This record gives calculated formation energy and net spin moment per atom for 14 crystals that contain manganese. The calculations were run in VASP with PBE. The mean atomic mass was not a result of the calculations. It followed from the chemical formula.

| crystal | structure | formation energy (eV/atom) | net moment per atom (μB) | mean atomic mass (u) |
|---|---|---|---|---|
| Zr4MnP | P4/mcc | -0.51 | 0.000 | 75 |
| NaMnAsO4 | Pnma | -1.52 | 0.714 | 31 |
| Nb3Mn3Al2 | R3m | -0.14 | 0.647 | 62 |
| V4MnGeB2 | I4/mcm | -0.56 | 0.000 | 44 |
| MnNiGe | P6_3/mmc | -0.23 | 0.990 | 62 |
| Na8MnAs4 | Fd-3m | -0.39 | 0.000 | 41 |
| LaMnPb2 | I4/mmm | -0.18 | 0.968 | 152 |
| Mn3Ni3GeP2 | P-6 | -0.47 | 0.866 | 53 |
| Mn4AlGaP4 | C2/m | -0.23 | 0.213 | 44 |
| MnPdSb | I-4m2 | -0.22 | 0.000 | 94 |
| LaMn5P3 | Cmcm | -0.70 | 0.000 | 56 |
| MnIn2FeO6 | P-6m2 | -1.50 | 0.861 | 44 |
| LaY3Mn4Si4 | P4mm | -0.56 | 0.000 | 61 |
| MnCdO2 | Cm | -1.17 | 1.218 | 50 |

- The data showed no consistent trend between the mean atomic mass and the net spin moment per atom.
- Similar mean atomic mass did not mean similar net spin moment per atom here: Nb3Mn3Al2 and LaY3Mn4Si4 had 62 u and 61 u, but 0.647 μB and 0.000 μB.
- A mean net spin moment per atom of 0.931 μB was found for the 3 crystals that contain oxygen, compared with 0.335 μB for the remainder.